We look at 9 films that contain silicon in this table. The band gap and ionisation energy were calculated with PBEsol, using VASP.

\begin{tabular}{lrrrr}
\hline
crystal & crystal structure & film & band gap (eV) & ionisation energy (eV) \\
\hline
CsKSiF6(110) & F-43m & 12.1 Å & 6.695 & 7.8 \\
Lu2Si2O7(110) & C2/m & 15.8 Å & 4.174 & 6.7 \\
ZnSiO3(001) & C2/m & 11.0 Å & 2.871 & 7.7 \\
SiC(110) & zinc blende & 9.2 Å, H-capped & 1.901 & 5.1 \\
SiGeN2O(010) & Cm & 6.0 Å & 1.898 & 6.6 \\
SiGe(110) & zinc blende & 13.8 Å, H-capped & 0.814 & 4.4 \\
SrAl2Si2(11-20) & P-3m1 & 4.2 Å & 0.664 & 4.1 \\
Si3PbC4(11-20) & P3m1 & 6.5 Å & 0.410 & 4.5 \\
Cd2Si2SbP3(11-20) & – & 8 Å, Sb at the surface & 0.396 & 4.8 \\
\hline
\end{tabular}

- In most cases a larger band gap goes with a higher ionisation energy.
- SiGe(110) and Cd2Si2SbP3(11-20) break the pattern. SiGe(110) has the larger band gap, at 0.814 eV against 0.396 eV. Its ionisation energy, 4.4 eV, is lower than the 4.8 eV of Cd2Si2SbP3(11-20).
- CsKSiF6(110) has the highest ionisation energy in the table, at 7.8 eV. SrAl2Si2(11-20) has the lowest ionisation energy, at 4.1 eV.